### Calculated mean nearest-neighbour distance and effective hole mass of crystals that contain oxygen

For 11 crystals that contain oxygen, the mean nearest-neighbour distance and effective hole mass were calculated with LDA, using VASP 6.6.1, and the results are collected in the table.

```json
[
  {"crystal": "Sc2GaPO7", "structure": "Cm", "mean nearest-neighbour distance (Å)": 1.719, "hole mass (mₑ)": 2.610},
  {"crystal": "Ba2HfSi2O8", "structure": "P4bm", "mean nearest-neighbour distance (Å)": 1.816, "hole mass (mₑ)": 3.323},
  {"crystal": "Nb2O5", "structure": "C2/m", "mean nearest-neighbour distance (Å)": 1.879, "hole mass (mₑ)": 1.960},
  {"crystal": "GeSnO4", "structure": "Pmn2_1", "mean nearest-neighbour distance (Å)": 1.926, "hole mass (mₑ)": 1.380},
  {"crystal": "ZrTiGe2O6", "structure": "I4mm", "mean nearest-neighbour distance (Å)": 1.941, "hole mass (mₑ)": 0.603},
  {"crystal": "NaLiTa2O6", "structure": "R3", "mean nearest-neighbour distance (Å)": 1.975, "hole mass (mₑ)": 2.401},
  {"crystal": "LiLa4AuO8", "structure": "Cmmm", "mean nearest-neighbour distance (Å)": 2.085, "hole mass (mₑ)": 1.075},
  {"crystal": "TaSn2BiO6", "structure": "R-3", "mean nearest-neighbour distance (Å)": 2.094, "hole mass (mₑ)": 0.564},
  {"crystal": "LiLa4AgO8", "structure": "Cmmm", "mean nearest-neighbour distance (Å)": 2.096, "hole mass (mₑ)": 1.310},
  {"crystal": "BaZr2PbO6", "structure": "Pm", "mean nearest-neighbour distance (Å)": 2.149, "hole mass (mₑ)": 0.671},
  {"crystal": "Ba2TaSbO6", "structure": "Fm-3m", "mean nearest-neighbour distance (Å)": 2.201, "hole mass (mₑ)": 0.308}
]
```

The effective hole mass spans from 0.308 mₑ for Ba2TaSbO6 to 3.323 mₑ for Ba2HfSi2O8. The effective hole mass and the mean nearest-neighbour distance move mostly in opposite directions: a larger effective hole mass usually goes with a smaller mean nearest-neighbour distance. The effective hole mass of LiLa4AgO8 is larger than that of ZrTiGe2O6, 1.310 mₑ compared with 0.603 mₑ, and still its mean nearest-neighbour distance is larger: 2.096 Å for LiLa4AgO8, 1.941 Å for ZrTiGe2O6.